In this table, 8 crystals of space group R3 appear with their band gap, volume per atom and formation energy. None of the numbers were measured. All were calculated with PBEsol in VASP.

| crystal | band gap (eV) | volume per atom (Å³) | formation energy (eV/atom) |
|---|---|---|---|
| Li4TaNb2BiO12 | 2.0 | 10.76 | -2.351 |
| Al5InN6 | 2.9 | 11.20 | -1.238 |
| Zr2CoNiO6 | 0.3 | 11.21 | -2.249 |
| InCuSn2O6 | 0.0 | 12.42 | -1.450 |
| NaFeBi2O6 | 0.0 | 13.46 | -1.235 |
| Zr3Hf3C2N2 | 0.0 | 14.27 | -1.163 |
| KLiTa2S6 | 0.6 | 20.61 | -0.976 |
| Li2WGeSe6 | 0.0 | 21.81 | -0.445 |

Sorting by formation energy brings out a trend: the volume per atom is mostly larger where the formation energy is higher, even if not in every case. For Al5InN6 and Zr2CoNiO6 the tendency is reversed: formation energy -1.238 eV/atom against -2.249 eV/atom, volume per atom 11.20 Å³ against 11.21 Å³, so Al5InN6 has the higher formation energy but the smaller volume per atom. The largest volume per atom in the table belongs to Li2WGeSe6, at 21.81 Å³, and the smallest to Li4TaNb2BiO12, at 10.76 Å³. For the crystals that contain lithium, 3 in number, the mean volume per atom is 17.73 Å³. The rest come to 12.51 Å³.